## Calculated densities of states near the Fermi level for crystals of three elements

This entry holds the densities of states near the Fermi level of 8 crystals of three elements, as calculated with optB88-vdW in VASP. Before these calculations, all structures were relaxed with PBE. The mean atomic mass is fixed by the formula and is not an output of the calculations.

| crystal | structure | mean atomic mass (u) | DOS within 0.2 eV of the Fermi level (states/eV per atom) |
|---|---|---|---|
| RuWN2 | P6_3/mmc | 78 | 0.76 |
| Cr3Ga2W3 | Pmm2 | 106 | 0.64 |
| TaVS5 | I4mm | 56 | 0.62 |
| SnPbTe3 | R3m | 142 | 0.51 |
| LaAlPb | I4_1md | 124 | 0.49 |
| CuAuSn2 | Pnnm | 124 | 0.34 |
| AlWN2 | P6_3/mmc | 60 | 0.31 |
| TaMo2Si6 | C222 | 60 | 0.30 |

Sorting by mean atomic mass does not bring the densities of states near the Fermi level into any recognisable order. The density of states near the Fermi level is highest for RuWN2, with 0.76 states/eV per atom, and lowest for TaMo2Si6, with 0.30 states/eV per atom.